### Table of minimum direct gap, surface energy and ionisation energy for films that contain gallium

Calculations with LDA, carried out in SIESTA 5.4.2, gave the minimum direct gap, surface energy and ionisation energy of 15 films that contain gallium shown in the table.

| crystal | crystal structure | film | minimum direct gap (eV) | surface energy (J/m²) | ionisation energy (eV) |
|---|---|---|---|---|---|
| Ga2O3(100) | C2/m | 17.9 Å | 2.3 | 0.866 | 7.36 |
| GaAlN2(11-20) | P3m1 | 7.8 Å | 2.3 | 2.470 | 5.85 |
| GaCuSe2(110) | I-42d | 4.0 Å | 2.0 | 0.527 | 5.73 |
| AlGaAsN(11-20) | P3m1 | 3.5 Å | 2.1 | 0.366 | 5.47 |
| AlGaInAs3(11-20) | P3m1 | 4.1 Å | 1.8 | 0.655 | 5.43 |
| Al2Ga2InP5(100) | Imm2 | 7.8 Å | 1.5 | 1.010 | 5.35 |
| AlGaPN(11-20) | P3m1 | 6.9 Å | 1.6 | 0.701 | 5.29 |
| Ga3As2P(11-20) | P3m1 | 5.9 Å | 0.6 | 0.912 | 5.21 |
| Ga3AsP2(010) | Imm2 | 11.7 Å | 1.6 | 1.005 | 5.20 |
| GaAlAs2(010) | Cm | 17.9 Å | 1.4 | 0.808 | 5.18 |
| GaAs(110) | zinc blende | 8.0 Å | 1.3 | 0.805 | 5.10 |
| GaInSb2(11-20) | P3m1 | 6.7 Å | 0.9 | 0.530 | 4.99 |
| GaSb(110) | zinc blende | 4.3 Å | 1.4 | 0.572 | 4.87 |
| GaInSbAs(11-20) | R3m | 8.5 Å | 0.9 | 0.483 | 4.86 |
| GaInBiSb(11-20) | R3m | 9.1 Å | 0.6 | 0.464 | 4.40 |

On the whole, the minimum direct gap and the ionisation energy rose together: crystals whose minimum direct gap was larger mostly also had a higher ionisation energy. An exception was GaSb(110), whose minimum direct gap of 1.4 eV exceeded the 0.6 eV of Ga3As2P(11-20), while its ionisation energy of 4.87 eV was lower than the 5.21 eV of Ga3As2P(11-20). The mean minimum direct gap was 0.9 eV among the 4 crystals that contain antimony and 1.7 eV among those that did not.